**Results for crystals that contain oxygen: elastic constant C44, elastic constant C13, longitudinal speed of sound and Poisson's ratio**

For 16 crystals that contain oxygen, the elastic constant C44, elastic constant C13, longitudinal speed of sound and Poisson's ratio were computed with the unnamed code using r2SCAN. The values are collected in the table below.

| crystal | C44 (GPa) | C13 (GPa) | longitudinal speed of sound (km/s) | Poisson's ratio |
|---|---|---|---|---|
| LaLuAl2O6 (P-3m1) | 126 | 156.2 | 6.535 | 0.33 |
| AlGaIn2O6 (P-6m2) | 112 | 143.2 | 7.183 | 0.31 |
| Al3InO6 (R3) | 110 | 113.8 | 8.716 | 0.27 |
| AlGa3O6 (R3) | 99 | 133.4 | 8.171 | 0.29 |
| AlInO3 (R3c) | 98 | 93.6 | 7.355 | 0.26 |
| Lu2AlGaO6 (R3) | 87 | 85.7 | 5.782 | 0.27 |
| ZnSnO3 (R3c) | 79 | 128.3 | 6.692 | 0.31 |
| ScGaIn2O6 (R3) | 77 | 118.9 | 6.840 | 0.31 |
| Li2TaNbO6 (R3) | 76 | 76.4 | 6.183 | 0.24 |
| LuScAlBiO6 (R3) | 73 | 100.4 | 5.896 | 0.30 |
| MgO (wurtzite) | 65 | 99.4 | 8.053 | 0.33 |
| Sr3MgO4 (P4/mmm) | 58 | 50.5 | 6.176 | 0.23 |
| ZnSnO3 (R32) | 58 | 114.6 | 6.203 | 0.35 |
| Sr3TaGa3Si2O14 (P321) | 55 | 75.9 | 5.824 | 0.29 |
| SrMnWO6 (P312) | 42 | 62.5 | 5.489 | 0.30 |
| ScSbO4 (I-4) | 2 | 4.5 | 2.489 | 0.22 |

Within this set, LaLuAl2O6 shows the highest elastic constant C13 and ScSbO4 the lowest. The table shows a general tendency for the elastic constant C13 to rise with the elastic constant C44, even if individual crystals depart from it. A comparison of Lu2AlGaO6 with ZnSnO3 (R32) runs the other way. With 87 GPa against 58 GPa, the elastic constant C44 of Lu2AlGaO6 is higher, while its elastic constant C13, 85.7 GPa against 114.6 GPa, is lower. A mean elastic constant C13 of 63.0 GPa holds for the 3 crystals that contain strontium, and one of 105.3 GPa for all other entries.